Crystals that contain antimony and their maximum atomic spin moments

The table holds 9 crystals that contain antimony. It lists their maximum atomic spin moments. FLEUR was used to compute these with PW91. A separate relaxation with PBE gave the crystal structures. Mean atomic mass is taken from the formula. It is not part of the computed results.

\begin{tabular}{lrr}
\hline
crystal & mean atomic mass (u) & max. spin moment of an atom (μB) \\
\hline
TiFeSb (half-Heusler) & 75.16 & 1.1 \\
Fe2Co4SiSb (R-3m) & 62.16 & 2.7 \\
ScMn2Sb2 (P-3m1) & 79.67 & 3.0 \\
Mn2Sb (P4/nmm) & 77.21 & 3.2 \\
LuMn2Sb2 (P-3m1) & 105.67 & 3.7 \\
YMn2Sb2 (P-3m1) & 88.46 & 3.8 \\
BaMnSb2 (I4/mmm) & 108.95 & 3.8 \\
EuMnSb2 (I4/mmm) & 112.60 & 6.7 \\
GdMn2Sb2 (P-3m1) & 102.13 & 7.0 \\
\hline
\end{tabular}

GdMn2Sb2 has the largest maximum atomic spin moment in the table, at 7.0 μB. TiFeSb has the smallest, at 1.1 μB. The mean atomic mass mostly grows with the maximum atomic spin moment. A few crystals may break this pattern. Compare GdMn2Sb2 with BaMnSb2. The maximum atomic spin moment is larger for GdMn2Sb2, at 7.0 μB against 3.8 μB. The mean atomic mass of GdMn2Sb2, 102.13 u, is nevertheless lower than that of BaMnSb2, 108.95 u.